For 9 crystals that contain oxygen, the Debye temperature and elastic constant C44 were calculated with MACE-MPA-0, using MACE, and are listed in the table.

| crystal | elastic Debye temperature (K) | C44 (GPa) |
|---|---|---|
| LiAsO3 (R-3c) | 303.8 | 12 |
| La2LuInO6 (R3) | 332.4 | 46 |
| SrO (rock salt) | 431.1 | 54 |
| NaTe2O6 (Fd-3m) | 446.0 | 56 |
| ScSiO (R-3m) | 498.8 | 58 |
| VGaO3 (R3c) | 543.5 | 59 |
| Ba2Zr3PbO9 (P4/mmm) | 466.7 | 67 |
| RbAsO3 (cubic perovskite) | 558.0 | 105 |
| KSrNbPO6 (F-43m) | 624.7 | 107 |

At 107 GPa, the elastic constant C44 of KSrNbPO6 is the highest in the set. At the other end is LiAsO3, with 12 GPa. In most cases, a crystal whose Debye temperature is higher also has a higher elastic constant C44. Compare ScSiO with Ba2Zr3PbO9: the Debye temperature is 498.8 K for ScSiO and 466.7 K for Ba2Zr3PbO9, so ScSiO has the higher Debye temperature. Its elastic constant C44, however, is lower, 58 GPa against 67 GPa.